The substitution energy, change in volume per atom and maximum gap near the Fermi level of the 13 point defects in crystals that contain tellurium in the following table are calculated values, obtained with PBEsol as implemented in the unnamed plane-wave code.

```
crystal      crystal structure                      defect  substitution energy (eV)  change in volume (%)  max. gap near the Fermi level (eV)
MgCd5Te6                  P3m1  Cu-doped, cell of 36 atoms                     1.250                 -1.99                                 0.7
BeTe               zinc blende   S-doped, cell of 54 atoms                    -0.930                 -1.46                                 1.8
TaCu3Te4                 P-43m  Se-doped, cell of 32 atoms                    -0.502                 -0.78                                 1.0
Ga2TeS2                 I4_1md  Se-doped, cell of 30 atoms                    -0.343                 -0.55                                 2.0
Mg2Zn4Te3S3                 Cm  Au-doped, cell of 36 atoms                     1.491                 -0.49                                 0.6
Mg2Zn3Te5                  R3m  Cl-doped, cell of 40 atoms                     0.160                 -0.44                                 1.1
GaCd2AgTe4               I-42m  Al-doped, cell of 32 atoms                    -0.322                  0.01                                 0.5
In7Te10                    R32   I-doped, cell of 34 atoms                    -0.074                  0.06                                 0.7
Mg3TeO6                    R-3   N-doped, cell of 40 atoms                     5.348                  0.76                                 2.0
GaAgTe2                  I-42d  Hg-doped, cell of 32 atoms                     0.845                  0.84                                 0.2
SrTe                 rock salt  Ba-doped, cell of 32 atoms                    -0.011                  1.02                                 1.6
ZnTe                  wurtzite  Mg-doped, cell of 36 atoms                    -0.740                  1.07                                 1.3
GeTe2O6                 P2_1/c  Cl-doped, cell of 36 atoms                     2.365                  3.89                                 1.9
```

The values give no clear sign that the change in volume per atom depends on the maximum gap near the Fermi level here.

The energies listed are for neutral defects, where atoms are exchanged with the pure elements.